## Computed ionisation energy, surface energy and electron affinity for a set of films that contain thorium

This table summarises the ionisation energy, surface energy and electron affinity of 10 films that contain thorium. Each value comes from an r2SCAN calculation run in VASP 6.6.1.

\begin{tabular}{lrrrrr}
\hline
crystal & crystal structure & film & ionisation energy (eV) & surface energy (J/m²) & electron affinity (eV) \\
\hline
ThHfSi2O8(100) & I-4m2 & 3.4 Å & 7.3 & 1.021 & 3.03 \\
ThBaTe4(110) & C2/m & 17.1 Å & 4.7 & 0.602 & 4.71 \\
ThSbTe(100) & P4/nmm & 8.8 Å & 4.4 & 0.685 & 3.86 \\
Th2CeO6(001) & Immm & 5.8 Å & 4.2 & 1.470 & 2.52 \\
ThSiO4(110) & I4\_1/amd & 5.0 Å & 7.1 & 1.246 & 2.71 \\
ThPdSn(110) & half-Heusler & 9.5 Å & 3.5 & 1.415 & 3.29 \\
ThCl4(110) & I4\_1/amd & 14.9 Å & 8.5 & 0.295 & 4.44 \\
ThGeO4(100) & I4\_1/amd & 10.9 Å & 7.3 & 0.863 & 2.96 \\
ThTi2O6(010) & C2/m & 3.8 Å & 7.3 & 0.899 & 3.46 \\
ThAgPO(100) & P4/nmm & 9.9 Å & 3.2 & 1.527 & 3.10 \\
\hline
\end{tabular}

In terms of ionisation energy, the extremes are ThCl4(110) (8.5 eV) and ThAgPO(100) (3.2 eV). On the whole, the surface energy tends to fall as the ionisation energy rises. The tendency does not hold for ThHfSi2O8(100) and ThBaTe4(110). The ionisation energy is 7.3 eV for ThHfSi2O8(100) and 4.7 eV for ThBaTe4(110), while the surface energy is 1.021 J/m² and 0.602 J/m² respectively, so the surface energy of ThHfSi2O8(100) is higher.